Calculated values of bulk modulus, lattice parameter a and Poisson's ratio for crystals of space group Pm-3n

The bulk modulus, lattice parameter a and Poisson's ratio shown in the table for 11 crystals of space group Pm-3n are not measured but computed, using r2SCAN as implemented in the unnamed code.

```
crystal  bulk modulus (GPa)  a (Å)  Poisson's ratio
Cr3Si                268.46   4.48             0.24
V3Si                 206.37   4.68             0.40
Mo3Si                264.85   4.88             0.27
Mo3Ge                252.64   4.93             0.28
TiMo3                225.03   5.02             0.36
Nb3Ni                191.36   5.07             0.31
Nb3Si                188.53   5.10             0.32
Ta3Si                207.92   5.10             0.32
Nb3Sb                180.41   5.28             0.29
Nb3Bi                167.95   5.35             0.31
Zr3Al                100.77   5.54             0.28
```

A general trend links the two properties, in that a higher bulk modulus usually comes with a smaller lattice parameter a. Mo3Ge and V3Si run against this tendency. Mo3Ge has the higher bulk modulus (252.64 GPa against 206.37 GPa), while its lattice parameter a of 4.93 Å is larger than the 4.68 Å of V3Si. The sequence V3Si 206.37 GPa, Nb3Si 188.53 GPa, Ta3Si 207.92 GPa replaces a single element by the next one down its group, but the bulk modulus does not change in one direction all the way. The two ends of the table in bulk modulus are Cr3Si, with 268.46 GPa, and Zr3Al, with 100.77 GPa, the former having the highest bulk modulus and the latter the lowest bulk modulus.